Table of point defects in crystals that contain bismuth with distance to the site's neighbours, change in volume per atom and substitution energy

We tabulate the distance to the site's neighbours, change in volume per atom and substitution energy for 10 point defects in crystals that contain bismuth. Every entry was calculated. The method is MACE-MPA-0+D3(BJ), and the program is MACE.

\begin{tabular}{lrrrrr}
\hline
crystal & crystal structure & defect & mean distance to neighbours (Å) & change in volume (\%) & substitution energy (eV) \\
\hline
BiSb5Te6 & P3m1 & Se-doped, cell of 36 atoms & 2.836 & -0.716 & -0.17 \\
Ti4Bi2O11 & C2/m & S-doped, cell of 34 atoms & 2.361 & 2.306 & 4.13 \\
BiSb2Te3 & P3m1 & Cl-doped, cell of 36 atoms & 2.986 & -0.267 & -0.73 \\
Bi2Sb2Te5S & Cm & Ge-doped, cell of 30 atoms & 3.070 & -0.615 & 0.15 \\
BiSbTe2 & P3m1 & Mo-doped, cell of 36 atoms & 2.740 & -2.509 & 1.71 \\
BiSbTe2Se & R3m & P-doped, cell of 35 atoms & 2.924 & -1.129 & 1.28 \\
Bi5SbSe6 & P3m1 & Pb-doped, cell of 36 atoms & 3.074 & 0.170 & -0.21 \\
Y2NiPdBi2 & R3m & Co-doped, cell of 24 atoms & 2.789 & -0.254 & 0.73 \\
Bi2Sb4Te9 & P-1 & I-doped, cell of 30 atoms & 3.220 & 1.098 & -0.55 \\
Bi3SbTe5Se & R3m & S-doped, cell of 40 atoms & 2.787 & -0.451 & 0.02 \\
\hline
\end{tabular}

The substitution energy mostly falls as the distance to the site's neighbours grows. A few crystals may break this pattern. An exception: P-doped BiSbTe2Se has a distance to the site's neighbours of 2.924 Å, above the 2.787 Å of S-doped Bi3SbTe5Se. Its substitution energy, 1.28 eV, is higher than the 0.02 eV of S-doped Bi3SbTe5Se. The defects are neutral. Their energies are for atoms exchanged with the pure elements.